### Crystals that contain zirconium, densities of states at the Fermi level from calculation

For 7 crystals that contain zirconium, densities of states at the Fermi level were computed at the PBE level using GPAW 26.7.0 and are summarized in the table. Crystal structures were relaxed beforehand with PBEsol. The mean atomic mass is not a calculated quantity. It follows directly from the chemical formula.

```
crystal        structure  DOS at the Fermi level (states/eV per atom)  mean atomic mass (u)
ScZr3HfAlN2         P3m1                                        0.569                    69
Zr4In2BO           P-3m1                                        0.444                    78
ZrHfSe4             R-3m                                        0.316                    98
ZrPbS             P4/nmm                                        0.359                   110
ZrHfN               Cmmm                                        0.464                    95
Zr3HfAlInN2         P3m1                                        0.366                    78
ZrCo2        cubic Laves                                        1.274                    70
```

Among the listed crystals, density of states at the Fermi level is highest for ZrCo2 (1.274 states/eV per atom) and lowest for ZrHfSe4 (0.316 states/eV per atom). Crystals with a higher density of states at the Fermi level tend to have a lower mean atomic mass. Compared with Zr3HfAlInN2, ZrHfN has a higher density of states at the Fermi level (0.464 states/eV per atom against 0.366 states/eV per atom), while its mean atomic mass is higher (95 u against 78 u). Density of states at the Fermi level is almost the same for ZrPbS and Zr3HfAlInN2 (0.359 states/eV per atom, 0.366 states/eV per atom), whereas their mean atomic mass values are 110 u and 78 u.